## Computed values of distance to the site's neighbours, change in volume per atom and gap between filled and empty levels for point defects in crystals that contain silicon

Listed in the table are the distance to the site's neighbours, change in volume per atom and gap between filled and empty levels of 13 point defects in crystals that contain silicon, computed with HSE06 using the unnamed code.

```
crystal      crystal structure                      defect  mean distance to neighbours (Å)  change in volume (%)  gap between filled and empty levels (eV)
WSi2                    P6_222  Pt-doped, cell of 27 atoms                           2.6325                 1.639                                       0.0
Y2Si2O7                   C2/m   V-doped, cell of 33 atoms                           1.7709                 1.757                                       3.0
SiC                     P6_3mc                    3.12% Sn                           2.0670                 1.489                                       2.5
CdSiP2                   I-42d                      10% Ga                           2.4368                -1.025                                       0.0
Ca3SiO                    Imma                     8.33% S                           2.5813                 2.888                                       0.7
SrSiO3                    C2/c  Sb-doped, cell of 30 atoms                           1.9531                 2.481                                       2.1
CdCuAgSiTe4                I-4                    12.5% Pb                           3.0682                 2.519                                       0.0
SiO2                  P4_12_12  Pb-doped, cell of 24 atoms                           2.0133                 4.978                                       4.4
MgSiN2                  Pna2_1  Cl-doped, cell of 32 atoms                           2.2832                 5.667                                       2.0
Ca2SiO4                 I4/mmm                       5% Se                           2.3192                 8.681                                       5.2
Ni2SiO4                 spinel  Pt-doped, cell of 28 atoms                           2.2208                 3.707                                       2.3
CdCu2SiS4               Pmn2_1  Ge-doped, cell of 32 atoms                           2.2299                 0.867                                       2.2
BaSi2                     Pnma                     3.12% F                           2.5818                -0.476                                       0.8
```

It helps to split the table in two. Of the crystals, 6 contain oxygen, and their mean gap between filled and empty levels is 3.0 eV, whereas the other crystals have a mean of 1.1 eV. The distance to the site's neighbours runs against the gap between filled and empty levels here. In most pairs of crystals, the one with the larger gap between filled and empty levels has the smaller distance to the site's neighbours. Look at Ca2SiO4 with 5% Se and Sb-doped SrSiO3 to see that the rule is not strict: Ca2SiO4 with 5% Se has a larger gap between filled and empty levels (5.2 eV against 2.1 eV), but a larger distance to the site's neighbours (2.3192 Å against 1.9531 Å).